### Table of band gaps for crystals that contain zinc

Listed below are 11 crystals that contain zinc with their band gaps, as obtained from LDA calculations in SIESTA 5.4.2. The calculations used structures previously relaxed with PBE+D3(BJ). The mean atomic mass derives from the composition alone and was not part of the calculations.

<table>
<tr><th>crystal</th><th>structure</th><th>mean atomic mass (u)</th><th>band gap (eV)</th></tr>
<tr><td>ZnSiCS</td><td>R3m</td><td>34</td><td>0.000</td></tr>
<tr><td>MgZnCl4</td><td>C2/m</td><td>39</td><td>4.612</td></tr>
<tr><td>ZnSnSe2</td><td>R3m</td><td>86</td><td>0.461</td></tr>
<tr><td>ZnIn2Ag2S5</td><td>P3m1</td><td>67</td><td>0.000</td></tr>
<tr><td>ZnCuSn2O4</td><td>P4mm</td><td>54</td><td>0.000</td></tr>
<tr><td>ZnPbSeS</td><td>P3m1</td><td>96</td><td>0.210</td></tr>
<tr><td>CaZnSn2O4</td><td>P4mm</td><td>51</td><td>1.538</td></tr>
<tr><td>ZnCdSn2O4</td><td>P4mm</td><td>60</td><td>1.037</td></tr>
<tr><td>ZnIn2S4</td><td>R3m</td><td>60</td><td>0.329</td></tr>
<tr><td>ZnSn3O4</td><td>P4mm</td><td>61</td><td>1.006</td></tr>
<tr><td>ZnFeAsCl</td><td>Cm</td><td>58</td><td>0.000</td></tr>
</table>

The data give no consistent trend of mean atomic mass with band gap.